Calculations with r2SCAN in the unnamed code provided the volume per atom and density of 18 crystals of four elements, which are summarized in the table below. The mean atomic mass requires no calculation of the crystal. It is obtained from the formula alone.

| crystal | structure | volume per atom (Å³) | density (g/cm³) | mean atomic mass (u) |
|---|---|---|---|---|
| RbKCuBr4 | I-4m2 | 37.8 | 3.19 | 73 |
| La2Pt2BiSb | P-4m2 | 27.2 | 10.14 | 166 |
| Zr3TiNb2N6 | C2/m | 11.2 | 7.29 | 49 |
| TiV2WO10 | Pmn2_1 | 15.5 | 3.77 | 35 |
| ZnCdSiS4 | Imma | 19.5 | 4.07 | 48 |
| In4CdAs4S | R3m | 28.0 | 5.37 | 90 |
| CsK3Tl4O4 | P1 | 25.2 | 6.22 | 94 |
| Ga4SbAsP2 | R3m | 22.9 | 4.87 | 67 |
| Hf2NbWO8 | Pm | 12.1 | 8.72 | 63 |
| Al2In2Sb3As | Amm2 | 30.4 | 4.94 | 90 |
| SiGe2SnO8 | Pmmm | 9.7 | 6.01 | 35 |
| GaIn5SbN5 | P3m1 | 17.6 | 6.57 | 70 |
| CsK3I2Cl2 | I4/mmm | 42.0 | 2.84 | 72 |
| Ti3WSi3Ge | Pm | 15.0 | 6.69 | 61 |
| CdCu2SiS4 | I-4 | 19.2 | 4.28 | 49 |
| GaInAsN | I2_12_12_1 | 18.7 | 6.07 | 68 |
| Nb2CoNi2Si4 | P3m1 | 14.5 | 6.04 | 53 |
| TiAlWC | P-6m2 | 13.3 | 8.42 | 68 |

There is a general tendency for the mean atomic mass to be higher in crystals whose volume per atom is larger. Against this trend, ZnCdSiS4 has a larger volume per atom than TiAlWC (19.5 Å³ versus 13.3 Å³), and still the mean atomic mass of ZnCdSiS4 is lower: 48 u against 68 u.

A further exception appears for TiV2WO10 and Hf2NbWO8. Here TiV2WO10 has a larger volume per atom, 15.5 Å³ compared with 12.1 Å³, but a mean atomic mass that is lower, 35 u compared with 63 u. Among the entries, 3 contain potassium. Their mean volume per atom is 35.0 Å³, compared with 18.3 Å³ for the rest. Of all entries, SiGe2SnO8 shows the smallest volume per atom, 9.7 Å³, and CsK3I2Cl2 the largest, 42.0 Å³.